### Crystals of space group P4/nmm that contain sulfur: mean nearest-neighbour distance, density and band gap

I ran PBEsol calculations in VASP for 8 crystals of space group P4/nmm that contain sulfur. The table gives their mean nearest-neighbour distance, density and band gap. Unlike the other columns, the mean atomic mass is fixed by the formula.

| crystal | mean nearest-neighbour distance (Å) | mean atomic mass (u) | density (g/cm³) | band gap (eV) |
|---|---|---|---|---|
| RbAgS | 2.87 | 75.1 | 5.09 | 0.59 |
| SrAgSBr | 2.84 | 76.9 | 5.15 | 0.91 |
| CsLiS | 2.83 | 57.3 | 3.80 | 2.48 |
| RbLiS | 2.78 | 41.5 | 3.01 | 2.86 |
| KLiS | 2.73 | 26.0 | 2.06 | 3.14 |
| NaLiS | 2.56 | 20.7 | 1.99 | 3.10 |
| CuAgS | 2.47 | 67.8 | 7.37 | 0.00 |
| PtSO | 2.27 | 81.0 | 10.86 | 0.00 |

In the series NaLiS 3.10 eV, KLiS 3.14 eV, RbLiS 2.86 eV, CsLiS 2.48 eV, one element moves down its group. The band gap goes up at some steps and down at others. Band gap and density mostly move in opposite directions. Where the band gap is larger, the density is usually lower. Compare SrAgSBr with RbAgS. SrAgSBr has the larger band gap of the two, 0.91 eV against 0.59 eV. Its density is still higher, 5.15 g/cm³ against 5.09 g/cm³. 4 crystals in the table contain lithium. Their mean band gap is 2.90 eV, against 0.38 eV for the others.

Keep in mind that PBEsol tends to give band gaps below the measured values.